### Ionisation energy, band gap and layer spacing in a set of sheets that contain oxygen

The following table gives calculated values for the ionisation energy, band gap and layer spacing of 10 sheets that contain oxygen. All values come from r2SCAN+D3(BJ) calculations performed in VASP 6.6.1.

| crystal | form | ionisation energy (eV) | band gap (eV) | layer spacing (Å) |
|---|---|---|---|---|
| AlClO | 3 layers | 8.2 | 6.8 | 7.7868 |
| AlHO2 | 5 layers | 5.9 | 5.2 | 5.9740 |
| SbPO4 | 2 layers | 6.7 | 4.6 | 5.1197 |
| CaH2O2 | 3 layers | 5.1 | 4.5 | 4.7836 |
| LaIO | 2 layers | 6.8 | 3.9 | 9.1861 |
| ZnCdH4O4 | 2 layers | 4.3 | 2.7 | 4.5772 |
| PbO | 3 layers | 4.9 | 2.6 | 5.9686 |
| CdH2O2 | 3 layers | 4.5 | 2.5 | 4.5922 |
| Ge2CO2 | 3 layers | 7.7 | 2.1 | 6.0895 |
| Tl2O | 2 layers | 4.9 | 1.1 | 6.4884 |

As a rule, those crystals whose layer spacing is larger also have an ionisation energy that is higher. Not every pair follows the trend. Tl2O, whose layer spacing is larger than that of SbPO4 (6.4884 Å versus 5.1197 Å), has an ionisation energy of 4.9 eV, which is lower than the 6.7 eV found for SbPO4.